# Calculated maximum shift of a host atom, gap between filled and empty levels and outward shift of the neighbours of point defects in crystals that contain selenium

The table lists the maximum shift of a host atom, gap between filled and empty levels and outward shift of the neighbours of 10 point defects in crystals that contain selenium, calculated with PBE+D3(BJ) in the unnamed code.

| crystal | crystal structure | defect | max. shift of a host atom (Å) | gap between filled and empty levels (eV) | mean outward shift of neighbours (Å) |
|---|---|---|---|---|---|
| InSe | R3m | In vacancy (site 2 of 2), −0.5% biaxial strain in the (0001) plane, cell of 27 atoms | 1.35 | 0.000 | -0.8 |
| GaSe | R3m | Ga vacancy (site 1 of 2), +2% biaxial strain in the (0001) plane, cell of 63 atoms | 1.21 | 0.000 | -0.6 |
| Ga3InSe4 | P2_1/m | Ga vacancy (site 2 of 3), cell of 31 atoms | 1.00 | 0.000 | -0.4 |
| Sb4Te3Se3 | C2/m | Sb-on-Te antisite (3-fold site), cell of 30 atoms | 0.15 | 0.000 | -0.1 |
| ZrTiSe2S2 | P3m1 | S-on-Se antisite (next to 3 Ti), cell of 24 atoms | 0.04 | 0.019 | 0.0 |
| WSeS | C2/m | S-on-Se antisite (site 1 of 2), cell of 24 atoms | 0.03 | 0.891 | 0.0 |
| TiSn2Se3S3 | P3m1 | Se-on-S antisite (site 2 of 3), cell of 36 atoms | 0.06 | 0.214 | 0.0 |
| Mo2TeSe2S | P3m1 | Se-on-S antisite, cell of 24 atoms | 0.03 | 0.482 | 0.0 |
| In4TeSeS2 | P3m1 | In-on-S antisite (site 1 of 2), cell of 32 atoms | 0.08 | 0.000 | 0.0 |
| GeSn2Se5S | Cm | Se-on-Ge antisite, cell of 36 atoms | 0.10 | 0.307 | 0.1 |

The tendency is clear but not strict: a larger maximum shift of a host atom usually means a smaller gap between filled and empty levels. Compare the Se-on-Ge antisite in GeSn2Se5S with the S-on-Se antisite in ZrTiSe2S2: maximum shift of a host atom 0.10 Å against 0.04 Å, gap between filled and empty levels 0.307 eV against 0.019 eV. The maximum shift of a host atom of the Se-on-Ge antisite in GeSn2Se5S is larger, yet its gap between filled and empty levels is larger. The 6 crystals that contain sulfur have a mean gap between filled and empty levels of 0.319 eV, the others one of 0.000 eV.